How crystals of space group P2/c compare in volume per atom, formation energy and density

What follows are the calculated volume per atom, formation energy and density of 16 crystals of space group P2/c. The method was SevenNet-l3i5, and the program was SevenNet 0.13.0.

```
crystal    volume per atom (Å³)  formation energy (eV/atom)  density (g/cm³)
TaNb2In                  19.784                        0.24            10.11
TiSiGe                   15.053                       -0.52             5.46
Ti2Si3Ge                 14.572                       -0.54             4.80
LaNbO4                   14.101                       -3.09             5.81
SnSiO3                   13.995                       -2.11             4.62
NdTaO4                   13.540                       -3.22             7.95
HfTiO4                   12.953                       -3.29             6.20
YTaO4                    12.695                       -3.25             7.28
YNbO4                    12.671                       -3.08             5.37
LuTaO4                   12.596                       -3.29             9.23
TaInO4                   12.535                       -2.35             7.94
ScNbO4                   12.090                       -3.01             4.62
LuNbO4                   12.011                       -3.11             7.65
TaGaO4                   10.992                       -2.41             7.92
AlGaCu2O4                10.764                       -1.70             5.55
TiTaV2C4                  9.887                       -0.63             7.95
```

The volume per atom is largest for TaNb2In (19.784 Å³) and smallest for TiTaV2C4 (9.887 Å³). The volume per atom and the formation energy do not follow each other in any obvious way. The series ScNbO4 12.090 Å³, YNbO4 12.671 Å³, LaNbO4 14.101 Å³ swaps one element for the next one down its group. Each swap raises the volume per atom.